The following 10 point defects in crystals that contain sulfur were calculated with PET-MAD-S 1.6+D3(BJ), using UPET. For each crystal the table shows the distance to the site's neighbours and change in volume per atom.

| crystal | crystal structure | defect | mean distance to neighbours (Å) | change in volume (%) |
|---|---|---|---|---|
| WS2 | R3m | 25% V | 2.364 | -1.257 |
| HfSnS4 | P3m1 | Sc-doped, cell of 24 atoms | 2.562 | -0.968 |
| AlAgS2 | P3m1 | 5.56% Ge | 2.447 | 0.184 |
| ZnS | P6_3mc | 4.17% P | 2.279 | 0.282 |
| CdHgTeS | R3m | As-doped, cell of 28 atoms | 2.559 | 0.538 |
| In2S3 | R-3c | 25% Cd | 2.664 | 0.801 |
| Sb2S3 | R-3m | 7.14% Pb, −0.5% biaxial strain in the (0001) plane | 2.944 | 1.126 |
| TiS2 | CdI2 type | Br-doped, cell of 27 atoms | 2.677 | 2.361 |
| Al4Se3S | P3m1 | 25% Sn | 2.685 | 3.049 |
| WMoSe2S2 | R3m | Sb-doped, cell of 24 atoms | 2.744 | 3.211 |

The change in volume per atom and the distance to the site's neighbours tend to go together in this table: a larger change in volume per atom usually comes with a larger distance to the site's neighbours. ZnS with 4.17% P and Sc-doped HfSnS4 go against this trend. ZnS with 4.17% P has the larger change in volume per atom of the two (0.282 % against -0.968 %), yet its distance to the site's neighbours (2.279 Å) is smaller than that of Sc-doped HfSnS4 (2.562 Å). Another exception is found for Al4Se3S with 25% Sn and Sb2S3 with 7.14% Pb. With 3.049 %, Al4Se3S with 25% Sn has a larger change in volume per atom than Sb2S3 with 7.14% Pb with 1.126 %, while the distance to the site's neighbours of Al4Se3S with 25% Sn (2.685 Å) is smaller than that of Sb2S3 with 7.14% Pb (2.944 Å). Of all the crystals listed, Sb-doped WMoSe2S2 has the largest change in volume per atom, at 3.211 %. The smallest value belongs to WS2 with 25% V, at -1.257 %.